This section records the transverse speed of sound, formation energy and lattice parameter a calculated for 14 crystals of space group Pm-3m that contain nitrogen. All values came from SevenNet-0 calculations carried out in SevenNet.

| crystal | transverse speed of sound (km/s) | formation energy (eV/atom) | a (Å) |
|---|---|---|---|
| Li3IrN | 1.7 | 0.49 | 3.8653 |
| Ga3InN4 | 4.0 | 0.07 | 4.4352 |
| Cr3GaN | 2.7 | -0.36 | 3.8267 |
| Ga3AlN4 | 4.1 | -0.38 | 4.2190 |
| Mg3GaN | 2.5 | -0.39 | 4.3454 |
| TiGa3N4 | 4.1 | -0.42 | 4.2799 |
| V3CdN | 2.9 | -0.45 | 3.9878 |
| ScGa3N4 | 4.4 | -0.55 | 4.3535 |
| Ca3GeN | 3.5 | -0.79 | 4.8322 |
| Hf4C3N | 3.3 | -1.24 | 4.6213 |
| Hf4CN3 | 2.9 | -1.63 | 4.5639 |
| Sc3AlN4 | 5.4 | -1.70 | 4.4216 |
| ZrHf3N4 | 2.8 | -1.77 | 4.5582 |
| Sc3TiN4 | 4.7 | -1.90 | 4.4481 |

The highest formation energy in the table was that of Li3IrN (0.49 eV/atom), and the lowest was that of Sc3TiN4 (-1.90 eV/atom). On the whole, where the lattice parameter a was larger, the formation energy was lower. This tendency did not hold for Ga3InN4 and V3CdN. Although Ga3InN4 had the larger lattice parameter a (4.4352 Å against 3.9878 Å), its formation energy of 0.07 eV/atom was higher than the -0.45 eV/atom of V3CdN. The tendency was likewise broken by Ca3GeN relative to Sc3TiN4. With 4.8322 Å, the lattice parameter a of Ca3GeN was larger than the 4.4481 Å of Sc3TiN4, whereas the formation energy of Ca3GeN was higher, at -0.79 eV/atom compared with -1.90 eV/atom.